Electron affinity, ionisation energy and minimum direct gap in a set of films that contain lanthanum

The table below lists the electron affinity, ionisation energy and minimum direct gap of 11 films that contain lanthanum, all calculated with PBE in VASP.

\begin{tabular}{lrrrrr}
\hline
crystal & crystal structure & film & electron affinity (eV) & ionisation energy (eV) & minimum direct gap (eV) \\
\hline
LaH3(110) & Fm-3m & 7.9 Å & 1.9 & 3.0 & 1.1 \\
La2YSc3In3N9(010) & – & 7 Å, La at the surface & 2.1 & 3.3 & 1.5 \\
LaCuSO(100) & P4/nmm & 8.0 Å & 2.3 & 4.0 & 1.8 \\
La2S2O(010) & Pnma & 6.1 Å & 2.7 & 4.8 & 2.2 \\
NaLaTi2O6(100) & I-42m & 10.9 Å & 3.8 & 6.3 & 2.5 \\
LaAgO2(11-20) & P6\_3/mmc & 3.8 Å & 2.0 & 4.7 & 2.7 \\
LaTiTaO6(11-20) & P312 & 5.3 Å & 3.9 & 6.9 & 3.3 \\
La2MgTiO6(010) & P2\_1/c & 5.7 Å & 1.9 & 5.1 & 3.4 \\
LaAlO3(100) & I4/mcm & 5.4 Å & 2.1 & 5.7 & 3.6 \\
LaNbO4(001) & I4\_1/a & 14.7 Å & 3.0 & 6.9 & 4.0 \\
LaCl3(0001) & P6\_3/m & 4.4 Å & 3.7 & 8.2 & 4.6 \\
\hline
\end{tabular}

Of the crystals in the table, LaCl3(0001) has the largest minimum direct gap, at 4.6 eV, and LaH3(110) has the smallest minimum direct gap, at 1.1 eV. The ionisation energy and the minimum direct gap mostly rise together here.

NaLaTi2O6(100) and La2MgTiO6(010) go against this. Although NaLaTi2O6(100) has the higher ionisation energy of the two, 6.3 eV against 5.1 eV, its minimum direct gap is smaller, 2.5 eV against 3.4 eV. The tendency does not hold for LaTiTaO6(11-20) and LaAlO3(100) either. The ionisation energy is higher for LaTiTaO6(11-20) (6.9 eV) than for LaAlO3(100) (5.7 eV), but the minimum direct gap of LaTiTaO6(11-20) is smaller, 3.3 eV as opposed to 3.6 eV.